Minimum optical phonon frequency and density for a set of crystals that contain cadmium

The table lists 15 crystals that contain cadmium. For each one it gives the minimum optical phonon frequency and density. All values were calculated with MACE-MPA-0 in MACE 0.3.16.

```
crystal,structure,min. optical phonon at Γ (cm⁻¹),density (g/cm³)
Cd4Hg2Se3S3,P-3m1,-112.1,7.236
CdCo6Ge6,P6/mmm,-47.8,8.576
Cd2AsBr,P3m1,39.6,5.606
Mg2ZnCdSe4,Cm,39.5,4.162
Mg3CdSn2O8,Imm2,110.1,5.191
YCdAu2,Heusler,58.7,11.487
CdSe,wurtzite,34.8,5.244
MgZn2Cd2S5,C2/m,-97.0,4.819
AlCdS2Cl,P2/m,18.9,3.318
CdTeO4,Pmn2_1,21.9,5.464
CdCoO2,R3m,60.5,5.854
LaCd2Ge2,P-3m1,61.5,6.597
CrCd2MoO8,I-4m2,-32.9,4.814
InCdSbS,R3m,37.3,5.063
Al2Cd3SnO8,Cm,64.8,5.941
```

YCdAu2 has the highest density in the table, at 11.487 g/cm³. AlCdS2Cl has the lowest, at 3.318 g/cm³. Knowing the density of a crystal in this table tells you little about its minimum optical phonon frequency. A minus sign in this table has a special meaning. It marks an imaginary phonon frequency. Such a frequency tells us the structure cannot stay stable as it is.